**Maximum atomic spin moment and lattice parameter c of crystals of space group P4/n**

The table lists maximum atomic spin moment and lattice parameter c for 7 crystals of space group P4/n. All values were calculated at the PBE level with VASP.

| crystal | max. spin moment of an atom (μB) | c (Å) |
|---|---|---|
| Mn5NiSb5As4 | 3.09 | 7.68 |
| ZrHf4FeAs9 | 1.57 | 8.15 |
| Ti5CoSb9 | 0.00 | 8.38 |
| Ta5NiSb9 | 0.00 | 8.40 |
| Zr5CrSb9 | 3.22 | 8.70 |
| ZrHf4CoBi9 | 0.00 | 8.89 |
| Sc5FeSb9 | 2.13 | 8.93 |

Maximum atomic spin moment and lattice parameter c show no clear relation in this table.